Maximum zone-centre phonon frequency without LO shift and minimum direct gap across crystals of space group Cm

The rows hold 6 crystals of space group Cm. Their maximum zone-centre phonon frequency without LO shift and minimum direct gap are calculated values, obtained with GFN1-xTB in tblite 0.8.0. The mean atomic mass was not computed. It is read off the chemical formula.

| crystal | max. phonon at Γ, no LO shift (cm⁻¹) | mean atomic mass (u) | minimum direct gap (eV) |
|---|---|---|---|
| Si6Ge5Sn | 465.12 | 54 | 0.15 |
| AlB3As2N2 | 871.76 | 30 | 0.52 |
| B3AsPN | 918.88 | 25 | 0.40 |
| B6AsP5 | 774.40 | 25 | 2.21 |
| GaB3P2N2 | 873.26 | 24 | 0.90 |
| B2PN | 1000.29 | 17 | 2.00 |

Where the mean atomic mass is higher, the maximum zone-centre phonon frequency without LO shift is mostly lower. Exceptions exist. Take AlB3As2N2: its mean atomic mass, 30 u, is higher than that of B6AsP5, 25 u. Yet its maximum zone-centre phonon frequency without LO shift, 871.76 cm⁻¹, is higher than that of B6AsP5, 774.40 cm⁻¹. B2PN has the highest maximum zone-centre phonon frequency without LO shift in the table, 1000.29 cm⁻¹. Si6Ge5Sn has the lowest maximum zone-centre phonon frequency without LO shift, 465.12 cm⁻¹.